**Calculated electron affinity, minimum direct gap and ionisation energy for films that contain oxygen**

For 8 films that contain oxygen, we compute the electron affinity, minimum direct gap and ionisation energy with PBE+D4, using VASP, and collect the results in the table below. We first relax all structures with PBE and then carry out the calculations on them.

```
crystal,crystal structure,film,electron affinity (eV),minimum direct gap (eV),ionisation energy (eV)
SiO2(001),–,"9 Å, O at the surface",4.62,3.55,8.14
Ga2O3(100),C2/m,12.1 Å,5.05,1.99,7.03
Al2O3(100),C2/m,5.8 Å,2.75,4.26,6.97
LaBO3(010),P2_1/m,7.7 Å,2.59,3.65,6.24
ZnO(10-10),wurtzite,8.5 Å,4.78,1.03,5.81
La2O3(0001),P-3m1,6.2 Å,1.78,3.95,5.62
Mg2ZnO3(010),Immm,8.6 Å,2.65,2.38,5.03
BaSrO2(110),P4/mmm,8.2 Å,1.20,1.84,3.04
```

The ionisation energy and the electron affinity mostly rise together: a higher ionisation energy usually comes with a larger electron affinity. Al2O3(100) does not follow this trend. Its ionisation energy is higher than that of ZnO(10-10) (6.97 eV against 5.81 eV), but its electron affinity is smaller (2.75 eV against 4.78 eV). Ga2O3(100) and Al2O3(100) have nearly the same ionisation energy (7.03 eV and 6.97 eV), but their electron affinities differ clearly (5.05 eV and 2.75 eV).